The table below lists the work function, net spin moment per atom and density of states near the Fermi level of 16 films with (11-20) faces, all calculated with PBE in SIESTA. The crystal structures used here had been relaxed beforehand with another method, PBEsol.

| crystal | crystal structure | film | work function (eV) | net moment per atom (μB) | DOS within 0.2 eV of the Fermi level (states/eV per atom) |
|---|---|---|---|---|---|
| NiCu3(11-20) | R-3m | 7.5 Å | 4.164 | 0.09 | 0.59 |
| Ta3V2N5(11-20) | – | 7 Å, V at the surface | 3.680 | 0.32 | 0.33 |
| AlCo(11-20) | WC type | 8.1 Å | 3.888 | 0.35 | 0.82 |
| Co3Ge2(11-20) | P-6m2 | 7.8 Å | 4.632 | 0.50 | 1.09 |
| NiPd(11-20) | R-3m | 5.3 Å | 4.443 | 0.57 | 1.72 |
| Sc2V(11-20) | P-6m2 | 9.4 Å | 3.038 | 0.57 | 1.08 |
| TaCo2Cu(11-20) | P3m1 | 8.0 Å | 3.931 | 0.62 | 1.14 |
| CoNiCu(11-20) | P3m1 | 4.9 Å | 4.013 | 0.82 | 1.11 |
| CoCu(11-20) | WC type | 8.6 Å | 4.150 | 0.83 | 0.99 |
| CoPd(11-20) | WC type | 7.9 Å | 4.350 | 1.13 | 1.19 |
| CoPt(11-20) | WC type | 6.7 Å | 4.550 | 1.16 | 1.34 |
| CaMn2P2(11-20) | P-3m1 | 3.7 Å | 3.366 | 1.31 | 0.57 |
| FeCu(11-20) | R-3m | 8.7 Å | 4.003 | 1.35 | 0.77 |
| Mn2NiAuSb2(11-20) | R3m | 6.4 Å | 4.302 | 1.41 | 0.50 |
| MnSb(11-20) | – | 8 Å, Mn at the surface | 4.119 | 1.62 | 0.57 |
| FePd(11-20) | R-3m | 5.3 Å | 4.210 | 1.66 | 0.86 |

Of all the crystals in the table, FePd(11-20) has the largest net spin moment per atom, 1.66 μB, and NiCu3(11-20) the smallest, 0.09 μB. If we compare the work function with the net spin moment per atom, no clear pattern emerges from these crystals. For the 3 crystals that contain manganese, the net spin moment per atom averages 1.45 μB, whereas the remaining crystals have a mean of 0.77 μB. A similar work function does not guarantee a similar net spin moment per atom. For NiCu3(11-20) and MnSb(11-20) the work function is 4.164 eV and 4.119 eV, but the net spin moment per atom is 0.09 μB and 1.62 μB.